Crystals of space group Ibam that contain carbon: lattice parameter a, net spin moment per atom and lattice parameter b

VASP calculations with PBE+U gave the lattice parameter a, net spin moment per atom and lattice parameter b of the 7 crystals of space group Ibam that contain carbon in the table. The mean atomic mass is given by the formula rather than calculated.

| crystal | a (Å) | mean atomic mass (u) | net moment per atom (μB) | b (Å) |
|---|---|---|---|---|
| Eu2CoC4 | 7.605 | 59 | 2.0 | 10.89 |
| Eu2FeC4 | 7.726 | 58 | 1.8 | 10.72 |
| Eu2CrC4 | 8.046 | 58 | 1.5 | 10.33 |
| Gd2FeC4 | 7.496 | 60 | 2.0 | 9.86 |
| Gd2CoC4 | 7.478 | 60 | 2.1 | 9.86 |
| Gd2VC4 | 7.898 | 59 | 1.8 | 9.63 |
| Gd2OsC4 | 7.855 | 79 | 2.0 | 9.55 |

In this table, a larger lattice parameter a usually comes with a smaller net spin moment per atom. Not every pair fits. Although the lattice parameter a of Gd2OsC4 is larger than that of Eu2FeC4 (7.855 Å, 7.726 Å), its net spin moment per atom, 2.0 μB, is larger than the 1.8 μB of Eu2FeC4. No crystal in the table exceeds Eu2CrC4 in lattice parameter a (8.046 Å), and none falls below Gd2CoC4 (7.478 Å).